Calculated values: volume per atom and formation energy of crystals that contain lead

For 12 crystals that contain lead I calculated volume per atom and formation energy with PBE. The runs were done in GPAW 26.7.0, and the results are in the table. Mean atomic mass is fixed by composition and is listed for reference, not as a result.

<table>
<tr><th>crystal</th><th>structure</th><th>volume per atom (Å³)</th><th>mean atomic mass (u)</th><th>formation energy (eV/atom)</th></tr>
<tr><td>CaZrTiPbO6</td><td>F-43m</td><td>13.2</td><td>48.2</td><td>-2.7201</td></tr>
<tr><td>Mg3PbS4</td><td>Pm-3m</td><td>20.7</td><td>51.0</td><td>-1.0701</td></tr>
<tr><td>NbPbAsO6</td><td>P312</td><td>14.1</td><td>52.3</td><td>-1.7616</td></tr>
<tr><td>GePbO4</td><td>Cmmm</td><td>12.1</td><td>57.3</td><td>-1.1240</td></tr>
<tr><td>MgMoPb2O6</td><td>C2/m</td><td>12.9</td><td>63.1</td><td>-1.7831</td></tr>
<tr><td>Zr2TiPb3O9</td><td>P3m1</td><td>14.2</td><td>66.4</td><td>-2.4097</td></tr>
<tr><td>Ge4Sn3Pb</td><td>Amm2</td><td>30.7</td><td>106.7</td><td>0.0809</td></tr>
<tr><td>CaZrGa2Pb2</td><td>Amm2</td><td>25.4</td><td>114.2</td><td>-0.2425</td></tr>
<tr><td>Au2PbP2</td><td>Cmcm</td><td>21.8</td><td>132.6</td><td>-0.1527</td></tr>
<tr><td>CdPb2Te3</td><td>P-3m1</td><td>32.8</td><td>151.6</td><td>-0.3553</td></tr>
<tr><td>AuRhPb4</td><td>I422</td><td>24.8</td><td>188.1</td><td>-0.0607</td></tr>
<tr><td>PtPb2</td><td>P31m</td><td>26.4</td><td>203.2</td><td>-0.1641</td></tr>
</table>

Volume per atom ranges from 12.1 Å³ for GePbO4 to 32.8 Å³ for CdPb2Te3. Formation energy tends to follow volume per atom: the entries with a larger volume per atom mostly show a higher formation energy. Compare CdPb2Te3 with AuRhPb4: volume per atom 32.8 Å³ against 24.8 Å³, so CdPb2Te3 has the larger volume per atom. Its formation energy, -0.3553 eV/atom, is still lower than the -0.0607 eV/atom of AuRhPb4. A further exception is Zr2TiPb3O9 against GePbO4. Zr2TiPb3O9 has 14.2 Å³ for volume per atom and GePbO4 has 12.1 Å³, so Zr2TiPb3O9 has the larger volume per atom, while the formation energy of Zr2TiPb3O9 (-2.4097 eV/atom) is lower than that of GePbO4 (-1.1240 eV/atom). For the 5 entries that contain oxygen, the average volume per atom comes to 13.3 Å³, and for the remainder to 26.1 Å³.